### Calculated effective electron mass and static permittivity for crystals of space group R-3m that contain sulfur

Using VASP and PBE, we determined the effective electron mass and static permittivity of 11 crystals of space group R-3m that contain sulfur. The table summarizes these results.

```
crystal  electron mass (mₑ)  static relative permittivity
MgCdS2                0.286                         25.06
Sr2SO                 0.469                         18.54
BaMgS2                0.452                         18.18
SrMgS2                0.446                         14.66
KInS2                 0.212                         13.88
NaLuS2                0.526                         13.72
NaYbS2                0.534                         13.55
CsLuS2                0.455                         13.35
KLuS2                 0.535                         12.51
RbLuS2                0.519                         12.42
KYS2                  0.592                         12.41
```

The data showed a general tendency for the static permittivity to be lower where the effective electron mass was larger. The tendency did not hold for Sr2SO compared with KInS2: with a larger effective electron mass (0.469 mₑ against 0.212 mₑ), Sr2SO had a higher static permittivity, 18.54 against 13.88.

A further exception was found for NaLuS2 and CsLuS2: NaLuS2 had the larger effective electron mass (0.526 mₑ against 0.455 mₑ), yet its static permittivity of 13.72 was higher than the 13.35 of CsLuS2. Replacing one element by the next member of its group did not change the effective electron mass in a single direction: NaLuS2 0.526 mₑ, KLuS2 0.535 mₑ, RbLuS2 0.519 mₑ, CsLuS2 0.455 mₑ.